**Calculated longitudinal speed of sound, minimum optical phonon frequency and Debye temperature for crystals that contain indium**

This memo covers 12 crystals that contain indium. For each one the table gives longitudinal speed of sound, minimum optical phonon frequency and Debye temperature, as calculated with PBEsol in the unnamed plane-wave code.

```
crystal	longitudinal speed of sound (km/s)	min. optical phonon at Γ (cm⁻¹)	elastic Debye temperature (K)
Hf2InPt2Sb (I-42d)	4.28	96.59	272.5
Al2In2BiAs3 (Pm)	4.13	41.97	249.3
Al5InP6 (P31m)	6.99	81.97	459.5
ZrIn2F6 (C2/m)	2.41	34.02	164.2
In5SbAs4 (Imm2)	3.91	37.34	227.5
Ti4AlInC2 (P-6m2)	7.48	82.53	629.5
ZnIn2SnO6 (R3)	5.79	109.91	416.9
ScInS2 (P6_3/mmc)	4.77	36.93	329.2
In2AuPd2 (P3m1)	3.77	69.96	196.9
In2Cd (antifluorite)	2.66	89.11	105.3
GaIn3Sb2P2 (R3m)	4.15	29.50	246.0
GaInAg2S4 (I-4)	4.35	33.64	233.4
```

In most cases a higher Debye temperature goes along with a higher longitudinal speed of sound. Al2In2BiAs3 goes against this: its Debye temperature is higher than that of GaInAg2S4 (249.3 K against 233.4 K), yet its longitudinal speed of sound is lower (4.13 km/s against 4.35 km/s). Ti4AlInC2 comes out on top for Debye temperature with 629.5 K, while In2Cd sits at the bottom with 105.3 K. Crystals that contain aluminium (3 of them) average 446.1 K in Debye temperature, compared with 243.5 K for the remainder.